Calculated effective hole mass and volume per atom of crystals of space group P-3m1

This memo covers 6 crystals of space group P-3m1. Their effective hole mass and volume per atom were calculated with VASP 6.6.1 using GAM, and the results are tabulated below. These results say nothing about whether every crystal listed can be synthesised. Some are known only from calculation.

```
crystal     hole mass (mₑ)  volume per atom (Å³)
Y3Sc2InN6            0.629                  13.6
SrCa2Te3             0.361                  36.2
SrCa2Se3             0.444                  29.1
Sc2Al3InN6           0.644                  10.3
SrCa2S3              0.579                  25.2
Sc2Ga3InN6           0.710                  11.1
```

A larger effective hole mass tends to go with a smaller volume per atom, although not in every case. This does not hold for every pair. Sc2Ga3InN6 has the larger effective hole mass (0.710 mₑ against 0.644 mₑ for Sc2Al3InN6), yet its volume per atom is larger: 11.1 Å³ against 10.3 Å³. Going down the group, with only one element changing, the effective hole mass falls at each step: SrCa2S3 0.579 mₑ, SrCa2Se3 0.444 mₑ, SrCa2Te3 0.361 mₑ.